Crystals of space group Amm2, densities of states near the Fermi level

The following 6 crystals of space group Amm2 are listed with their densities of states near the Fermi level, as calculated in GPAW with LDA. Geometry relaxation was done separately, with r2SCAN. Mean atomic mass is fixed by the formula and is not a calculated quantity.

| crystal | mean atomic mass (u) | DOS within 0.2 eV of the Fermi level (states/eV per atom) |
|---|---|---|
| Mn5FeSn2 | 71.0 | 1.116 |
| Co5RuW2 | 95.4 | 0.899 |
| TaRuW | 155.3 | 0.842 |
| TiTaAl3Co | 61.4 | 0.455 |
| Ni2PtSi3Ge3 | 68.3 | 0.397 |
| Mo2Si3Ge | 58.1 | 0.101 |

- Density of states near the Fermi level and mean atomic mass tend to rise together: where density of states near the Fermi level is higher, mean atomic mass is mostly higher.
- Compare Mn5FeSn2 and TaRuW: density of states near the Fermi level 1.116 states/eV per atom against 0.842 states/eV per atom, mean atomic mass 71.0 u against 155.3 u. Here the higher density of states near the Fermi level comes with a mean atomic mass that is lower.
- The density of states near the Fermi level of Mn5FeSn2, 1.116 states/eV per atom, is the highest in the table. That of Mo2Si3Ge, 0.101 states/eV per atom, is the lowest.